The table lists the volume per atom, minimum direct gap and density of 8 crystals that contain indium. All values were calculated with r2SCAN in VASP.

\begin{tabular}{lrrrr}
\hline
crystal & structure & volume per atom (Å³) & minimum direct gap (eV) & density (g/cm³) \\
\hline
ZnIn4As4S & R3m & 26.9 & 0.20 & 5.28 \\
AlIn3Sb4 & Pm & 33.7 & 0.45 & 5.29 \\
MgIn2SnO6 & P-6m2 & 12.7 & 0.64 & 6.15 \\
GaIn4BN6 & Cm & 12.7 & 0.93 & 6.78 \\
AlInP2 & Pmn2\_1 & 22.9 & 1.92 & 3.69 \\
In4SiO8 & C2/m & 13.0 & 1.93 & 6.04 \\
Sc2In2N3F3 & C2 & 13.6 & 2.38 & 5.10 \\
YAlInN3 & P3m1 & 11.9 & 2.40 & 6.37 \\
\hline
\end{tabular}

In most cases, the crystal with the higher density has the smaller volume per atom. AlIn3Sb4 and AlInP2 go against this tendency. The density of AlIn3Sb4 is higher, at 5.29 g/cm³ against 3.69 g/cm³. Yet its volume per atom is larger, at 33.7 Å³ against 22.9 Å³. AlIn3Sb4 has more volume per atom than AlInP2. One might expect it to be less dense. Yet its mean atomic mass is 107.31 u, while that of AlInP2 is 50.94 u. Because density is mean atomic mass over volume per atom, the heavier atoms make AlIn3Sb4 denser. The highest density belongs to GaIn4BN6. The lowest density belongs to AlInP2.